**Crystals of three elements: calculated formation energy, minimum optical phonon frequency, transverse speed of sound and volume per atom**

The table below lists the formation energy, minimum optical phonon frequency, transverse speed of sound and volume per atom of 15 crystals of three elements, all calculated with WC in SIESTA.

| crystal | formation energy (eV/atom) | min. optical phonon at Γ (cm⁻¹) | transverse speed of sound (km/s) | volume per atom (Å³) |
|---|---|---|---|---|
| Zn3PbTe4 (P-43m) | −0.15 | 30.31 | 0.64 | 32.0 |
| Cs2IBr (Heusler) | −2.02 | 56.97 | 1.26 | 41.7 |
| MgHgTe2 (P3m1) | −0.48 | 28.19 | 1.39 | 34.8 |
| CsLi3S2 (P-3m1) | −1.07 | −89.54 | 1.50 | 31.3 |
| In4Sb3P (P-4m2) | −0.07 | 33.71 | 2.02 | 32.5 |
| MgZn2Se3 (I-4m2) | −0.82 | 53.64 | 2.08 | 24.2 |
| CaZn3O4 (Amm2) | −1.93 | 45.06 | 2.09 | 13.4 |
| Zn3CdO4 (Amm2) | −1.44 | 49.08 | 2.11 | 13.2 |
| GaCuSe2 (I-42d) | −0.41 | 48.67 | 2.15 | 22.2 |
| CaPbF4 (R-3m) | −3.37 | 87.90 | 2.16 | 15.1 |
| Cd3BN3 (P4/mmm) | 0.01 | 51.76 | 2.24 | 13.3 |
| Sn3Te2S (P-3m1) | −0.38 | 34.25 | 2.25 | 29.0 |
| Ti2CdPb (Pmmm) | 0.01 | 71.45 | 2.32 | 19.2 |
| HfCdN2 (I4_1/amd) | −1.06 | −52.71 | 2.96 | 12.6 |
| Mg3BN3 (P4/mmm) | −1.04 | 148.40 | 4.40 | 10.9 |

As a rule, though not a strict one, the crystals with a larger volume per atom are those with a lower transverse speed of sound. Sn3Te2S does not fit this tendency: its volume per atom is larger than that of CaZn3O4 (29.0 Å³ against 13.4 Å³), yet its transverse speed of sound is higher (2.25 km/s against 2.09 km/s). Grouping by whether they contain nitrogen, we find a mean transverse speed of sound of 3.20 km/s for the 3 that do and 1.83 km/s for those that do not. Any negative frequency listed below represents an imaginary one. So wherever such a value appears, the structure is not stable in the form considered.